## Minimum optical phonon frequency and volume per atom across crystals of space group P3m1

The table below holds calculated values of minimum optical phonon frequency and volume per atom for 7 crystals of space group P3m1. All of them come from PBEsol runs in ABINIT 10.8.3.

| crystal | min. optical phonon at Γ (cm⁻¹) | volume per atom (Å³) |
|---|---|---|
| ZnCdTe2 | 34 | 31.05 |
| AlBPN | 178 | 11.43 |
| CdSnTeSe | 45 | 32.72 |
| GaInAsP | 57 | 24.02 |
| InAuSb2 | 23 | 31.08 |
| GaInSb2 | 37 | 31.55 |
| YAl2N3 | 72 | 12.78 |

In most pairs of crystals, the one with the higher minimum optical phonon frequency has the smaller volume per atom. CdSnTeSe breaks the pattern relative to ZnCdTe2. Its minimum optical phonon frequency is higher (45 cm⁻¹ against 34 cm⁻¹), and still its volume per atom is larger (32.72 Å³ against 31.05 Å³). The volume per atom peaks at 32.72 Å³ for CdSnTeSe and bottoms out at 11.43 Å³ for AlBPN.